Calculated energy above the bulk and work function for single layers that contain tellurium

The table below lists the energy above the bulk and work function of 11 single layers that contain tellurium. All values were calculated with r2SCAN+D3(BJ) in VASP.

| crystal | energy above the bulk (J/m²) | work function (eV) |
|---|---|---|
| TaIrTe4 | 0.43 | 4.50 |
| ZrSnTe4 | 0.31 | 5.43 |
| TiTe2 | 0.42 | 4.92 |
| ZrHfTe2Se2 | 0.34 | 4.99 |
| TaTe2 | 0.51 | 4.87 |
| HfTaTe2S2 | 0.41 | 4.64 |
| Zr2Te3Se | 0.35 | 5.00 |
| ZrNbTe2S2 | 0.43 | 4.86 |
| VTe2 | 0.43 | 4.96 |
| In2Te3 | 0.35 | 5.60 |
| Zr3TiTe8 | 0.33 | 5.00 |

In most cases, a crystal with a larger work function has a lower energy above the bulk. VTe2 and HfTaTe2S2 go against this tendency. VTe2 has the larger work function of the two (4.96 eV against 4.64 eV), but its energy above the bulk (0.43 J/m²) is higher than that of HfTaTe2S2 (0.41 J/m²). A further exception is In2Te3. Its work function is larger than that of Zr3TiTe8 (5.60 eV compared with 5.00 eV), yet its energy above the bulk (0.35 J/m²) is higher than that of Zr3TiTe8 (0.33 J/m²). The energy above the bulk of VTe2 is 0.43 J/m² and that of Zr3TiTe8 is 0.33 J/m², a clear difference, even though their work function is nearly the same (4.96 eV and 5.00 eV). Of the crystals in the table, In2Te3 has the largest work function, at 5.60 eV, and TaIrTe4 has the smallest work function, at 4.50 eV.